For 8 crystals that contain nitrogen, the elastic constant C44, elastic constant C11 and density were calculated with PET-OMat-S in UPET, and the results are collected below.

| crystal | C44 (GPa) | C11 (GPa) | density (g/cm³) |
|---|---|---|---|
| Al4Ga3As2N5 (R3m) | 22 | 190 | 4.53 |
| Co2BrN (P3m1) | 24 | 134 | 6.19 |
| Mg3NCl3 (Pm-3m) | 51 | 136 | 2.68 |
| ScIn5N6 (P-4m2) | 72 | 211 | 6.14 |
| TaW2N3 (P-6m2) | 107 | 585 | 15.45 |
| Cr2WMoN2 (P4mm) | 110 | 472 | 10.67 |
| Zr2PN (R-3m) | 133 | 297 | 6.20 |
| Ga3B2N5 (I-4m2) | 161 | 433 | 5.45 |

Crystals with a higher elastic constant C11 tend to have a higher density as well. Al4Ga3As2N5 and Co2BrN provide a counterexample. The elastic constant C11 of Al4Ga3As2N5 is higher (190 GPa against 134 GPa), but the density of Al4Ga3As2N5 is lower (4.53 g/cm³ against 6.19 g/cm³). At 15.45 g/cm³, the density of TaW2N3 is the highest in the table. At the other end stands Mg3NCl3, whose density of 2.68 g/cm³ is the lowest.